Here you find 11 films with (110) faces with their electron affinity and ionisation energy, each calculated with r2SCAN in VASP.

```
crystal        crystal structure                     film  electron affinity (eV)  ionisation energy (eV)
ScN(110)             zinc blende                    8.6 Å                   1.936                    3.68
TiCoBi(110)         half-Heusler                   10.5 Å                   3.934                    4.27
PbTe(110)              rock salt                    6.8 Å                   4.437                    4.53
MgTe(110)              rock salt                    8.4 Å                   3.716                    5.07
AlSb(110)            zinc blende                    8.7 Å                   4.088                    5.12
GaCuTe2(110)               I-42d                    4.2 Å                   3.662                    5.14
GaCuSe2(110)               I-42d                    7.9 Å                   3.864                    5.29
AlAs(110)                      –  14 Å, As at the surface                   4.388                    5.61
ZnSiP2(110)                I-42d                    3.8 Å                   4.317                    6.05
AgGaS2(110)                I-42d                    6.0 Å                   3.810                    6.17
K2NaAlF6(110)              Fm-3m                    5.7 Å                   1.407                    7.75
```

The ionisation energy ranges from 3.68 eV for ScN(110) up to 7.75 eV for K2NaAlF6(110). In this table the electron affinity does not follow the ionisation energy in any clear way. The 3 crystals that contain aluminium have a mean ionisation energy of 6.16 eV. The others average 5.03 eV.